# Table of maximum zone-centre phonon frequency without LO shift and Debye temperature for crystals of space group I4_1md

This table holds maximum zone-centre phonon frequency without LO shift and Debye temperature for 11 crystals of space group I4_1md. The values come from MACE-MPA-0 calculations in MACE 0.3.16.

```
crystal  max. phonon at Γ, no LO shift (cm⁻¹)  elastic Debye temperature (K)
TiSiO4                                    859                          915.0
LaMgSi                                    344                          314.1
Ba2O3                                     833                          217.8
ScTaO4                                    801                          526.2
NbP                                       280                          538.8
IrSnO4                                    687                          426.0
LaTiSi                                    298                          251.5
HfVO4                                     761                          522.9
TiRuO4                                    719                          562.6
HfGeO4                                    798                          511.9
TiMoN                                     528                          521.7
```

Across these entries, maximum zone-centre phonon frequency without LO shift and Debye temperature vary without a clear connection. TiSiO4 has the highest maximum zone-centre phonon frequency without LO shift in the table (859 cm⁻¹), and NbP has the lowest (280 cm⁻¹). The maximum zone-centre phonon frequency without LO shift averages 780 cm⁻¹ over the 7 crystals that contain oxygen and 362 cm⁻¹ over all others.